# Point defects in crystals that contain titanium, maximum shift of a host atom and defect formation energy

The numbers in this table are calculated, not measured: maximum shift of a host atom and defect formation energy for 9 point defects in crystals that contain titanium, from PBE runs in VASP.

\begin{tabular}{lrrrr}
\hline
crystal & crystal structure & defect & max. shift of a host atom (Å) & defect formation energy (eV) \\
\hline
Ti2CN & Pmm2 & C-on-N antisite, cell of 32 atoms & 0.025 & 2.324 \\
TiMoC2 & R-3m & Mo vacancy, cell of 27 atoms & 0.082 & 4.058 \\
Ti2CoNiSi2 & Pmn2\_1 & Ni-on-Ti antisite (site 2 of 2), cell of 24 atoms & 0.082 & 1.688 \\
BaSrTi2O6 & P4mm & O vacancy (site 1 of 4), cell of 29 atoms & 0.151 & 5.311 \\
TiNb2CN2 & P-3m1 & H interstitial, cell of 25 atoms & 0.189 & 1.982 \\
Ba2TiPbO6 & Fm-3m & Pb-on-Ba antisite, cell of 30 atoms & 0.204 & 4.125 \\
TiVO4 & Cmmm & O vacancy (next to 2 Ti and 1 V), cell of 23 atoms & 0.312 & 3.818 \\
ZrTiN2 & P4/mmm & O interstitial, cell of 33 atoms & 0.551 & -0.079 \\
Ti2SnPb3O9 & Cmm2 & Pb vacancy (site 1 of 2), cell of 29 atoms & 0.592 & 3.993 \\
\hline
\end{tabular}

The Pb vacancy in Ti2SnPb3O9 comes out with the largest maximum shift of a host atom, 0.592 Å. The smallest maximum shift of a host atom belongs to the C-on-N antisite in Ti2CN, at 0.025 Å. Sorting by defect formation energy leaves the maximum shift of a host atom column without any clear trend. Mean maximum shift of a host atom: 0.099 Å for the 3 crystals that contain carbon, 0.315 Å for all others. The defects are neutral, and their energies are for atoms exchanged with the pure elements.